Crystals of space group Pmn2_1 that contain hydrogen: lattice parameter c and lattice parameter b

Listed below are 6 crystals of space group Pmn2_1 that contain hydrogen. For each, the lattice parameter c and lattice parameter b were obtained by calculation with PET-OMat-S in UPET 0.3.1.

| crystal | c (Å) | b (Å) |
|---|---|---|
| AlHO2 | 4.777 | 4.266 |
| GaHO2 | 5.005 | 4.401 |
| InHO2 | 5.384 | 4.655 |
| SrCaH4 | 7.023 | 6.129 |
| CaPbH4 | 7.136 | 6.085 |
| BaCaH4 | 7.285 | 6.417 |

The largest lattice parameter b in the table belongs to BaCaH4, with 6.417 Å, and the smallest to AlHO2, with 4.266 Å. The lattice parameter c and the lattice parameter b tend to rise together across the table. An exception is CaPbH4 compared with SrCaH4. Although CaPbH4 has the larger lattice parameter c, 7.136 Å against 7.023 Å, its lattice parameter b of 6.085 Å is smaller than the 6.129 Å of SrCaH4.